## Density of states near the Fermi level, net spin moment per atom and degree of spin polarisation near the Fermi level calculated for crystals that contain dysprosium

For 20 crystals that contain dysprosium we calculated the density of states near the Fermi level, net spin moment per atom and degree of spin polarisation near the Fermi level with PBEsol, using VASP. The results are collected in the table below. Mean atomic masses were computed from the chemical formulae and do not depend on the calculations.

```
crystal                DOS within 0.2 eV of the Fermi level (states/eV per atom)  net moment per atom (μB)  degree of spin polarisation (%)  mean atomic mass (u)
DyLuFe4 (F-43m)                                                             2.02                      0.12                               58                 93.48
Cs2DyCuCl6 (Fm-3m)                                                          0.77                      0.50                              100                 70.46
DyTl2CuCl6 (Fm-3m)                                                          0.76                      0.50                              100                 84.75
DyGa5Co (P4/mmm)                                                            0.96                      0.65                               70                 81.44
DyNbS4 (I-4m2)                                                              1.70                      0.84                               95                 63.94
DyCo2Si2 (I4/mmm)                                                           1.44                      0.98                               58                 67.31
DyRh3C (Pm-3m)                                                              1.94                      0.99                               89                 96.65
DyFe2Si2 (I4/mmm)                                                           1.61                      1.06                               63                 66.07
DyZrHf2 (Pmm2)                                                              2.39                      1.20                               63                152.68
DyZnPO (R-3m)                                                               1.63                      1.23                               96                 68.71
DyFePd4 (P-6m2)                                                             1.68                      1.37                               72                107.34
DyFeNi4 (P-6m2)                                                             1.71                      1.45                               73                 75.52
DyAuGe (P6_3mc)                                                             2.23                      1.59                               91                144.03
DyPtBi (half-Heusler)                                                       2.89                      1.62                               93                188.85
Dy2CF2 (P-3m1)                                                              2.38                      2.00                              100                 75.00
Dy2O3 (P-3m1)                                                               2.29                      2.00                              100                 74.60
DyFeCo4 (P-6m2)                                                             2.06                      2.12                               80                 75.68
DyAl (CsCl type)                                                            4.85                      2.36                               91                 94.74
Dy2NiIr (Heusler)                                                           4.33                      2.41                               89                143.98
Dy3AlN (Pm-3m)                                                              4.75                      2.88                               95                105.70
```

The largest net spin moment per atom in the table is that of Dy3AlN (2.88 μB), and the smallest is that of DyLuFe4 (0.12 μB). A higher density of states near the Fermi level is, on the whole, accompanied by a larger net spin moment per atom. This tendency is not without exceptions. DyLuFe4 has a higher density of states near the Fermi level than DyFe2Si2 (2.02 states/eV per atom against 1.61 states/eV per atom), yet its net spin moment per atom is smaller (0.12 μB against 1.06 μB). A further exception is DyZrHf2: its density of states near the Fermi level of 2.39 states/eV per atom is higher than that of DyFeCo4 (2.06 states/eV per atom), yet its net spin moment per atom, 1.20 μB, is smaller than the 2.12 μB found for DyFeCo4. DyLuFe4 and DyFeCo4 have almost the same density of states near the Fermi level (2.02 states/eV per atom and 2.06 states/eV per atom) but clearly different values of the net spin moment per atom (0.12 μB and 2.12 μB).